Maximum atomic spin moment and change in volume per atom for manganese-doped crystals

Below you will find 12 manganese-doped crystals. Their maximum atomic spin moment and change in volume per atom were computed with HSE06 in the unnamed plane-wave code.

<table>
<tr><th>crystal</th><th>crystal structure</th><th>defect</th><th>max. spin moment of an atom (μB)</th><th>change in volume (%)</th></tr>
<tr><td>Al2Pt</td><td>antifluorite</td><td>Mn-doped, cell of 24 atoms</td><td>3.95</td><td>1.43</td></tr>
<tr><td>CdSiP2</td><td>I-42d</td><td>Mn-doped, cell of 40 atoms</td><td>4.43</td><td>-0.51</td></tr>
<tr><td>TiCr2</td><td>cubic Laves</td><td>Mn-doped, cell of 24 atoms</td><td>4.01</td><td>-0.44</td></tr>
<tr><td>AlN</td><td>wurtzite</td><td>Mn-doped, cell of 72 atoms</td><td>3.40</td><td>0.38</td></tr>
<tr><td>SnO2</td><td>Pa-3</td><td>Mn-doped, cell of 48 atoms</td><td>2.90</td><td>-1.47</td></tr>
<tr><td>Cu3Sn</td><td>P6_3/mmc</td><td>Mn-doped, cell of 24 atoms</td><td>4.31</td><td>1.53</td></tr>
<tr><td>TiPt3</td><td>Cu3Au type</td><td>Mn-doped, cell of 32 atoms</td><td>4.19</td><td>0.19</td></tr>
<tr><td>Cu2ZnSnS4</td><td>I-4</td><td>Mn-doped, cell of 32 atoms</td><td>4.43</td><td>0.78</td></tr>
<tr><td>Si3N4</td><td>P6_3/m</td><td>Mn-doped, cell of 42 atoms</td><td>2.54</td><td>1.02</td></tr>
<tr><td>Ge3N4</td><td>P6_3/m</td><td>Mn-doped, cell of 42 atoms</td><td>2.64</td><td>0.13</td></tr>
<tr><td>CdSe</td><td>wurtzite</td><td>Mn-doped, cell of 36 atoms</td><td>4.57</td><td>-0.60</td></tr>
<tr><td>ZnSe</td><td>wurtzite</td><td>Mn-doped, cell of 36 atoms</td><td>4.53</td><td>0.67</td></tr>
</table>

Among these crystals, Mn-doped Cu3Sn has the largest change in volume per atom (1.53 %) and Mn-doped SnO2 the smallest (-1.47 %). Knowing the maximum atomic spin moment of one of these crystals tells you little about its change in volume per atom. Mn-doped Al2Pt and Mn-doped TiCr2 have nearly the same maximum atomic spin moment (3.95 μB and 4.01 μB), but their change in volume per atom differs clearly: 1.43 % against -0.44 %.